### Point defects in crystals that contain tungsten: density of states near the Fermi level, distance to the site's neighbours and change in volume per atom

For 14 point defects in crystals that contain tungsten we ran PBE calculations in GPAW. The table shows the resulting density of states near the Fermi level, distance to the site's neighbours and change in volume per atom.

| crystal | crystal structure | defect | DOS within 0.4 eV of the Fermi level (states/eV per atom) | mean distance to neighbours (Å) | change in volume (%) |
|---|---|---|---|---|---|
| WB2 | P6_3/mmc | 12.5% Al | 0.41 | 2.1563 | 11.59 |
| WSiC2 | R3m | 12.5% P | 0.44 | 2.1886 | 5.82 |
| TaWN2 | Pmm2 | 25% Hf, +1% biaxial strain in the (010) plane | 0.27 | 2.2600 | 1.12 |
| W2C | P-31m | P-doped, cell of 27 atoms | 0.59 | 2.3477 | 4.02 |
| HfWN2 | P-6m2 | 25% Zr | 0.18 | 2.3635 | 0.25 |
| WSi2 | I4/mmm | 25% Ni, −3.6% biaxial strain in the (001) plane | 0.79 | 2.6222 | 3.41 |
| Al12W | Im-3 | Mo-doped, cell of 52 atoms | 0.33 | 2.7336 | -0.05 |
| WMo | Cmmm | 25% Nb | 0.50 | 2.7594 | 1.42 |
| W5Mo | Cmmm | 20% Ta | 0.46 | 2.7958 | 1.83 |
| TiAl4W | I-4m2 | Hf-doped, cell of 24 atoms | 0.59 | 2.8619 | 1.64 |
| ZrGa6W | C2/m | 16.7% Ge | 0.44 | 2.8647 | 1.47 |
| Nb3W | Fm-3m | Ta-doped, cell of 32 atoms | 1.09 | 2.8675 | 0.49 |
| HfW2 | cubic Laves | V-doped, cell of 24 atoms | 0.48 | 3.1663 | -1.15 |
| ZrW2 | cubic Laves | 12.5% Sc | 0.54 | 3.2039 | -0.09 |

The change in volume per atom ranges from -1.15 % for V-doped HfW2 up to 11.59 % for WB2 with 12.5% Al. On the whole, a larger distance to the site's neighbours goes with a smaller change in volume per atom in this table. Expect some exceptions. An example that breaks the pattern: Hf-doped TiAl4W (distance to the site's neighbours 2.8619 Å, change in volume per atom 1.64 %) and HfWN2 with 25% Zr (distance to the site's neighbours 2.3635 Å, change in volume per atom 0.25 %). Although the distance to the site's neighbours of Hf-doped TiAl4W is larger, its change in volume per atom is larger. Compare WB2 with 12.5% Al and WSiC2 with 12.5% P. Their distance to the site's neighbours is close (2.1563 Å versus 2.1886 Å), while their change in volume per atom is not (11.59 % versus 5.82 %).